Using PBEsol in CP2K 2026.2, band gap, mean nearest-neighbour distance and density were calculated for 7 crystals of four elements, and the table gives the results. Mean atomic masses are taken from the formula and are not results of the calculations. Usually the band gaps from PBEsol fall below the measured ones.

| crystal | band gap (eV) | mean atomic mass (u) | mean nearest-neighbour distance (Å) | density (g/cm³) |
|---|---|---|---|---|
| BaHfAg2Sb4 (P4mm) | 0.0 | 127.3 | 3.0003 | 8.1 |
| TaVWN3 (Amm2) | 0.0 | 76.3 | 2.1362 | 13.1 |
| AlInSbP (R3m) | 0.0 | 73.6 | 2.5003 | 4.4 |
| Na3LuY2S6 (C2/m) | 2.2 | 51.2 | 2.7355 | 3.9 |
| Si5GeSn2C2 (Cm) | 0.2 | 47.4 | 2.1019 | 4.2 |
| K2TaNbO6 (P4mm) | 1.4 | 44.8 | 2.1119 | 5.9 |
| NbSi2BiO8 (I-4m2) | 1.0 | 40.5 | 1.7474 | 5.7 |

Crystals with a higher mean atomic mass mostly have a smaller band gap, though not without exceptions. Against the trend, the band gap of Na3LuY2S6 (2.2 eV) is larger than that of NbSi2BiO8 (1.0 eV), even though the mean atomic mass of Na3LuY2S6 is higher, 51.2 u against 40.5 u.